Below are 18 films with (001) faces with their density of states near the Fermi level and net spin moment per atom. All values were calculated with r2SCAN in VASP. These calculations start from structures relaxed earlier with PBEsol.

```
crystal      crystal structure                    film  DOS within 0.2 eV of the Fermi level (states/eV per atom)  net moment per atom (μB)
FeGe(001)                P2_13                   9.2 Å                                                      0.682                      1.01
Fe4B3(001)                C2/c                  11.1 Å                                                      0.487                      1.16
CoPt(001)                 P2/m                  12.9 Å                                                      0.876                      1.14
NiPd3(001)                C2/c                   6.6 Å                                                      0.983                      0.51
Ni(001)                    fcc                  12.1 Å                                                      1.264                      0.73
MnS2(001)                 Pa-3                   5.4 Å                                                      0.193                      1.00
Ni3S2O(001)                  –  14 Å, O at the surface                                                      0.545                      0.51
TiAu2(001)              I4/mmm                   8.5 Å                                                      1.014                      0.24
NiCu(001)                 C2/m                  17.0 Å                                                      0.917                      0.23
MnAlGe(001)             P4/nmm                  17.5 Å                                                      0.469                      0.91
MnP(001)                  Pnma                  11.6 Å                                                      0.589                      0.95
CoIr2(001)                C2/c                  10.8 Å                                                      1.129                      0.69
CoRh(001)                 C2/m                  17.3 Å                                                      0.999                      1.49
CoS2(001)                 Pa-3                  10.8 Å                                                      0.273                      0.33
MnAu2(001)              I4/mmm                   4.3 Å                                                      0.277                      1.56
CoPd(001)                 C2/m                   8.7 Å                                                      0.786                      1.19
NiPd(001)                 C2/m                   8.6 Å                                                      0.853                      0.59
CoCu2(001)              I4/mmm                  16.5 Å                                                      0.610                      0.57
```

The net spin moment per atom ranges from 0.23 μB for NiCu(001) up to 1.56 μB for MnAu2(001). Comparing density of states near the Fermi level with net spin moment per atom across these crystals, I find no recognisable pattern. If you take the 5 crystals that contain nickel, their mean net spin moment per atom comes to 0.51 μB, against 0.94 μB for the remainder. Compare FeGe(001) and MnS2(001): nearly equal in net spin moment per atom (1.01 μB, 1.00 μB), yet clearly apart in density of states near the Fermi level (0.682 states/eV per atom, 0.193 states/eV per atom).